For 8 germanium-doped crystals, the maximum gap near the Fermi level and distance to the site's neighbours were calculated with r2SCAN using VASP, and the results are given below.

```
crystal,crystal structure,defect,max. gap near the Fermi level (eV),mean distance to neighbours (Å)
CdTe,wurtzite,"Ge-doped, cell of 36 atoms",0.88,2.6474
K3Ag3As2,R-3m,"Ge-doped, cell of 32 atoms",0.90,2.5796
Os2Si3,Pbcn,"Ge-doped, cell of 40 atoms",0.99,2.6648
ScSb3Te2Se4,–,"Ge-doped, sheet, cell of 20 atoms",1.06,3.0003
Ga2AsP,P-4m2,"Ge-doped, cell of 32 atoms",1.35,2.4041
Al4As3P,Amm2,"Ge-doped, cell of 32 atoms",1.39,2.4685
AlBPN,P3m1,"Ge-doped, cell of 36 atoms",1.52,1.9449
Si5SnN8,Pm,"Ge-doped, cell of 28 atoms",3.43,1.8694
```

Crystals with a larger distance to the site's neighbours mostly have a smaller maximum gap near the Fermi level. An exception is Ge-doped ScSb3Te2Se4, whose distance to the site's neighbours of 3.0003 Å is larger than that of Ge-doped CdTe (2.6474 Å), while its maximum gap near the Fermi level, 1.06 eV, is larger than that of Ge-doped CdTe, 0.88 eV. The largest maximum gap near the Fermi level belongs to Ge-doped Si5SnN8, at 3.43 eV, while Ge-doped CdTe has the smallest, at 0.88 eV.